**Band gap, Poisson's ratio and mean nearest-neighbour distance across crystals that contain tellurium**

Here we have 9 crystals that contain tellurium. For each one, the band gap, Poisson's ratio and mean nearest-neighbour distance were calculated with LDA in VASP 6.6.1.

```
crystal               band gap (eV)  Poisson's ratio  mean nearest-neighbour distance (Å)
Hg6TeSe3S2 (P3m1)              0.00            0.384                               2.5943
ZnHg2Te3 (Imm2)                0.00            0.339                               2.6674
Ca2TeSe (P4/mmm)               1.37            0.238                               3.0143
Li2Te (antifluorite)           2.28            0.225                               2.7590
SnTe (rock salt)               0.00            0.235                               3.1241
SrCaTe2 (P4/mmm)               1.31            0.248                               3.1967
HgTe (zinc blende)             0.00            0.358                               2.7954
Cd4TeSe3 (P-43m)               0.35            0.370                               2.6381
BaLiTeF (P4/nmm)               2.50            0.262                               2.6690
```

In the table, Hg6TeSe3S2 has the highest Poisson's ratio. That value is 0.384. At the other end sits Li2Te, with 0.225. Put the mean nearest-neighbour distance next to the Poisson's ratio. Where the mean nearest-neighbour distance is larger, the Poisson's ratio is mostly lower.

Not every pair follows this. For SrCaTe2, the mean nearest-neighbour distance is 3.1967 Å, above the 2.7590 Å of Li2Te. But the Poisson's ratio of SrCaTe2 is 0.248, which is higher than the 0.225 of Li2Te. Take the 3 crystals that contain mercury as one group. Their Poisson's ratio averages 0.360. Everything else averages 0.263. ZnHg2Te3 and BaLiTeF almost match in mean nearest-neighbour distance: 2.6674 Å against 2.6690 Å. In Poisson's ratio they differ clearly: 0.339 against 0.262.

LDA usually underestimates band gaps compared with measurements.